**Crystals that contain magnesium: volume per atom and density**

Below are volume per atom and density of 19 crystals that contain magnesium, all computed with WC in GPAW.

```
crystal             volume per atom (Å³)  density (g/cm³)
LiMg (P4/mmm)                     20.146             1.29
KMgP (P4/nmm)                     24.535             2.13
MgS2 (R-3m)                       20.319             2.41
MgP4 (P2_1/c)                     19.369             2.54
MgZn3S4 (P-43m)                   20.020             3.62
Mg2ZnCdSeS3 (Amm2)                22.989             3.63
MgCd2S3 (P3m1)                    23.951             3.99
MgCdSeS (P3m1)                    25.348             4.06
MgSe2 (R-3m)                      24.586             4.10
MgZnO2 (Pmn2_1)                   11.840             4.27
MgAlGaO4 (Imma)                   10.113             4.34
MgCdS2 (R-3m)                     18.630             4.48
LaMg (CsCl type)                  29.895             4.53
MgTe2 (R-3m)                      32.265             4.79
MgCd2Se3 (P3m1)                   27.439             4.90
Mg2ZnCdO4 (P4/mmm)                10.626             5.67
Mg3Au (P6_3/mmc)                  18.849             5.94
MgPd (CsCl type)                  15.640             6.94
MgGaNi2 (Heusler)                 12.571             6.98
```

Here density says little about volume per atom. Density is the mean atomic mass divided by the volume per atom. With mass in u and volume in Å³, multiplying by 1.6605 gives g/cm³. In the series MgS2 2.41 g/cm³, MgSe2 4.10 g/cm³, MgTe2 4.79 g/cm³, one element moves down its group and the density rises at each step.

Such calculations say nothing about whether every one of these crystals can be made, and some have been described only on paper.